## Crystals of three elements and their densities of states near the Fermi level

Below are 9 crystals of three elements. We calculated their densities of states near the Fermi level with PBEsol, using FLEUR MaX-R8.1. We did not relax the structures with the same method. The relaxation was done before, with r2SCAN. No calculation is needed for the mean atomic mass. The formula gives it.

| crystal | structure | mean atomic mass (u) | DOS within 0.2 eV of the Fermi level (states/eV per atom) |
|---|---|---|---|
| Ti4AlSi3 | I4/mmm | 38 | 0.57 |
| Ta3Nb2C5 | C2/m | 79 | 0.35 |
| BaNi2As2 | I4/mmm | 81 | 0.76 |
| Cr3NiSb4 | P-3m1 | 88 | 0.69 |
| Ta4MoC5 | R-3m | 88 | 0.37 |
| Ga3Ag2Sn | C2/m | 91 | 0.37 |
| Hf2SiC | Pmmn | 99 | 0.26 |
| AlW2C | P6_3/mmc | 102 | 0.65 |
| InPd2Sn | P4/mmm | 112 | 0.38 |

Plot mean atomic mass against density of states near the Fermi level for these crystals. The points show no clear pattern. The density of states near the Fermi level spans from 0.26 states/eV per atom for Hf2SiC to 0.76 states/eV per atom for BaNi2As2.